### Point defects in crystals that contain zinc: maximum atomic spin moment and gap between filled and empty levels

For each of 11 point defects in crystals that contain zinc, the maximum atomic spin moment and gap between filled and empty levels were calculated with HSE06 in VASP 6.6.1 and entered in the table below. Structural relaxation preceded these calculations and was done with r2SCAN.

```
crystal     crystal structure                             defect  max. spin moment of an atom (μB)  gap between filled and empty levels (eV)
ZnO               zinc blende         Co-doped, cell of 32 atoms                             2.659                                      1.94
ZnS                  wurtzite         Cr-doped, cell of 36 atoms                             3.604                                      1.09
ZnSiN2                  I-42d         Li-doped, cell of 32 atoms                             0.160                                      0.00
Sr2ZnN2                I4/mmm         Bi-doped, cell of 25 atoms                             0.275                                      0.75
Cu2ZnSnS4                 I-4         Ta-doped, cell of 32 atoms                             0.665                                      0.51
TiZnO3                    R3c         Bi-doped, cell of 40 atoms                             0.197                                      0.84
InGaZnO4                  R3m         Sr-doped, cell of 28 atoms                             0.087                                      0.00
CaZnF4                 I4_1/a       Zn vacancy, cell of 23 atoms                             0.248                                      0.71
Cu2ZnSnSe4              I-42m          W-doped, cell of 32 atoms                             1.477                                      0.43
SrZnSbF                P4/nmm  Zn interstitial, cell of 33 atoms                             0.000                                      0.00
Zn3Hg2Se5                 R3m         Fe-doped, cell of 30 atoms                             3.550                                      0.75
```

The maximum atomic spin moment and the gap between filled and empty levels broadly go together: crystals whose maximum atomic spin moment is larger mostly have a larger gap between filled and empty levels. The tendency fails for W-doped Cu2ZnSnSe4 relative to Bi-doped TiZnO3: the maximum atomic spin moment is larger for W-doped Cu2ZnSnSe4 (1.477 μB, as against 0.197 μB), whereas the gap between filled and empty levels is smaller (0.43 eV, as against 0.84 eV).